The table below lists shear modulus and elastic constant C12 for 14 crystals that contain carbon. These are calculated values, obtained with PET-OMat-S using UPET.

```
crystal,structure,shear modulus (GPa),C12 (GPa)
Na4Ca2CS2,P4/mmm,14.85,24
Si6Ge7Pb2C,P3m1,22.40,45
YNi2P2C,I4/mmm,56.45,125
ZrMnC,I-4m2,68.11,81
ScNbInC,P-6m2,69.32,70
TaGeC2,R3m,79.22,97
Ti4ZnGeC2,P-6m2,83.26,88
Ta2NbSiC2,I4mm,84.16,189
Cr3Al4C6,R-3m,97.29,170
NbCrAlC,P6_3mc,105.19,82
Ta2NbC3,P-62c,121.39,193
TaNbMoC2,R3m,123.65,146
HfTi2CN2,P-3m1,164.78,138
Hf2NbMoC4,R3m,174.92,148
```

Hf2NbMoC4 has the highest shear modulus, at 174.92 GPa, while Na4Ca2CS2 has the lowest, at 14.85 GPa. If you compare elastic constants C12 and shear moduli, the crystals with the higher elastic constants C12 mostly also have the higher shear moduli. The trend does not hold everywhere. Ta2NbSiC2 has a higher elastic constant C12 than HfTi2CN2 (189 GPa vs. 138 GPa), and still its shear modulus (84.16 GPa) is lower than that of HfTi2CN2 (164.78 GPa). Another exception shows up when YNi2P2C is compared with NbCrAlC. The elastic constant C12 of YNi2P2C is higher, 125 GPa against 82 GPa, yet its shear modulus is lower: 56.45 GPa for YNi2P2C and 105.19 GPa for NbCrAlC.